The table below lists the shear modulus, elastic constant C11, elastic constant C12 and elastic constant C13 of 6 crystals that contain zinc, all calculated with revPBE+D3(BJ) in CP2K.

\begin{tabular}{lrrrrr}
\hline
crystal & structure & shear modulus (GPa) & C11 (GPa) & C12 (GPa) & C13 (GPa) \\
\hline
ZnO & wurtzite & 36 & 184 & 114 & 98.4 \\
ZnGeP2 & I-42d & 53 & 137 & 62 & 64.0 \\
Zn2SeS & P-4m2 & 29 & 120 & 37 & 61.2 \\
ZnSnP2 & I-42d & 41 & 111 & 57 & 56.9 \\
Zn2Cd3SeS4 & R3m & 18 & 88 & 47 & 45.7 \\
Zn2Hg2SeS3 & P3m1 & 18 & 80 & 49 & 45.6 \\
\hline
\end{tabular}

The 3 crystals that contain sulfur have a mean shear modulus of 22 GPa, compared with 43 GPa for the others. There is a general tendency for the shear modulus to be higher where the elastic constant C11 is higher. ZnO and ZnGeP2 go against this tendency: with an elastic constant C11 of 184 GPa, ZnO exceeds ZnGeP2 (137 GPa) in this respect, yet its shear modulus, 36 GPa, is lower than that of ZnGeP2, 53 GPa.